### Crystals that contain nickel: elastic constant C13, minimum optical phonon frequency and mean nearest-neighbour distance

Below are 11 crystals that contain nickel with their elastic constant C13, minimum optical phonon frequency and mean nearest-neighbour distance. We computed them with EAM, using LAMMPS.

| crystal | structure | C13 (GPa) | min. optical phonon at Γ (cm⁻¹) | mean nearest-neighbour distance (Å) |
|---|---|---|---|---|
| Co3Ni3Pt2 | P4mm | 179 | 92 | 2.536 |
| FeCo2Ni | R-3m | 92 | 87 | 2.505 |
| AlFeNi6 | P4/mmm | 119 | 122 | 2.490 |
| Fe2NiPd | P4/mmm | 133 | 140 | 2.597 |
| Fe2Ni9Pt | P4/mmm | 154 | 92 | 2.489 |
| Co6NiPt | P-6m2 | 137 | 102 | 2.501 |
| NiPd | P3m1 | 107 | 49 | 2.586 |
| FeCo2Ni4Pt | P4mm | 164 | 116 | 2.492 |
| Fe3Co2Ni | P4/mmm | 154 | 141 | 2.456 |
| Fe2Ni3 | P-3m1 | 82 | 25 | 2.458 |
| Co3NiCu | R3m | 93 | 75 | 2.498 |

In this set, the mean nearest-neighbour distance does not follow the minimum optical phonon frequency in any clear way.